Data: substitution energy, change in volume per atom and distance to the site's neighbours of 8 point defects in crystals that contain platinum, each value calculated in UPET with PET-OMat-S.

```json
[
  {"crystal": "LiZn3CdPt3", "crystal structure": "P-4m2", "defect": "Ag-doped, cell of 32 atoms", "substitution energy (eV)": 1.3, "change in volume (%)": 1.23, "mean distance to neighbours (Å)": 2.7974},
  {"crystal": "Ti2VPt", "crystal structure": "Heusler", "defect": "Ag-doped, cell of 32 atoms", "substitution energy (eV)": 2.8, "change in volume (%)": 0.66, "mean distance to neighbours (Å)": 2.7459},
  {"crystal": "PtIrMo6", "crystal structure": "Pm-3", "defect": "Au-doped, cell of 32 atoms", "substitution energy (eV)": 1.1, "change in volume (%)": 0.55, "mean distance to neighbours (Å)": 2.8253},
  {"crystal": "Pt2SiGe", "crystal structure": "P2_1/m", "defect": "Ga-doped, cell of 32 atoms", "substitution energy (eV)": -0.1, "change in volume (%)": 0.33, "mean distance to neighbours (Å)": 2.6968},
  {"crystal": "InPt5As", "crystal structure": "P4/mmm", "defect": "Sn-doped, cell of 28 atoms", "substitution energy (eV)": 0.1, "change in volume (%)": 0.11, "mean distance to neighbours (Å)": 2.8738},
  {"crystal": "CuPt7", "crystal structure": "Fm-3m", "defect": "Co-doped, cell of 32 atoms", "substitution energy (eV)": 0.4, "change in volume (%)": 0.05, "mean distance to neighbours (Å)": 2.7680},
  {"crystal": "Al2Pt", "crystal structure": "antifluorite", "defect": "Ga-doped, cell of 24 atoms", "substitution energy (eV)": 0.4, "change in volume (%)": 0.01, "mean distance to neighbours (Å)": 2.6000},
  {"crystal": "SrPt2", "crystal structure": "cubic Laves", "defect": "La-doped, cell of 24 atoms", "substitution energy (eV)": -0.7, "change in volume (%)": -0.09, "mean distance to neighbours (Å)": 3.2904}
]
```

Crystals with a higher substitution energy mostly have a larger change in volume per atom as well. Compare Ga-doped Al2Pt with Ga-doped Pt2SiGe: the substitution energy is 0.4 eV and −0.1 eV, so Ga-doped Al2Pt has the higher substitution energy. The change in volume per atom of Ga-doped Al2Pt (0.01 %) is nevertheless smaller than that of Ga-doped Pt2SiGe (0.33 %). The highest substitution energy belongs to Ag-doped Ti2VPt (2.8 eV), the lowest substitution energy to La-doped SrPt2 (−0.7 eV).